Table of formation energy, volume per atom and density for crystals of three elements

This page collects 12 crystals of three elements together with their formation energy, volume per atom and density, which we calculated with PET-OMat-S using UPET.

```
crystal    structure  formation energy (eV/atom)  volume per atom (Å³)  density (g/cm³)
Ti7CN6          R-3m                     -1.6628                  9.70              5.3
Zr5C2N3         C2/m                     -1.5047                 12.51              6.9
Ti4CrN3     P6_3/mmc                     -1.2940                 11.13              5.3
Y2ZnPt        P4/mmm                     -0.8195                 22.15              8.2
Ti2CoPt       P4/mmm                     -0.5891                 14.60              9.9
CoRu2Si6        Immm                     -0.3817                 14.20              5.6
TiNb3Ru4        Cmmm                     -0.3267                 15.68              9.7
CaCu2Sb2       P-3m1                     -0.2873                 23.27              5.9
AlIn3N4           Cm                     -0.2760                 14.59              6.1
InAlSb2        I-42d                     -0.1250                 33.17              4.8
AlAuTe2        P-3m1                     -0.1131                 24.97              8.0
Mg3Fe3As4      P-43m                     -0.1045                 18.52              4.8
```

The density does not follow the formation energy in any recognisable pattern across this set.